For 12 crystals that contain nickel the mean nearest-neighbour distance and density were computed with MACE-MPA-0, using MACE 0.3.16, and the results are listed below. Unlike the other columns, the mean atomic mass does not depend on the calculations. It is given by the formula.

```
crystal	structure	mean atomic mass (u)	mean nearest-neighbour distance (Å)	density (g/cm³)
Rb2NiTe2	Immm	97.0	3.04	4.6
Hf2Ni	I4/mcm	138.6	2.69	12.8
La2NiS4	I4/mmm	66.4	2.62	4.9
ZrNi2Sb	P6_3/mmc	82.6	2.60	8.5
BaNi2Ge2	I4/mmm	80.0	2.59	6.4
Fe9NiSn2	Cmmm	66.6	2.57	8.4
MnFeCo2Ni2Pt2	P4/mmm	92.0	2.54	12.0
MnNi3	Cu3Au type	57.8	2.53	8.4
Co3Ni3WMo	P-6m2	79.1	2.52	11.2
Ni2AsP	P-6m2	55.8	2.39	6.8
CoNiSiGe	Pm	54.6	2.31	7.2
NiPO4	P3_121	25.6	1.60	3.0
```

The mean atomic mass and the mean nearest-neighbour distance broadly move together here. A higher mean atomic mass usually means a larger mean nearest-neighbour distance, though not in every case. MnFeCo2Ni2Pt2 goes against this. Its mean atomic mass is higher than that of La2NiS4 (92.0 u against 66.4 u), yet its mean nearest-neighbour distance is smaller (2.54 Å against 2.62 Å).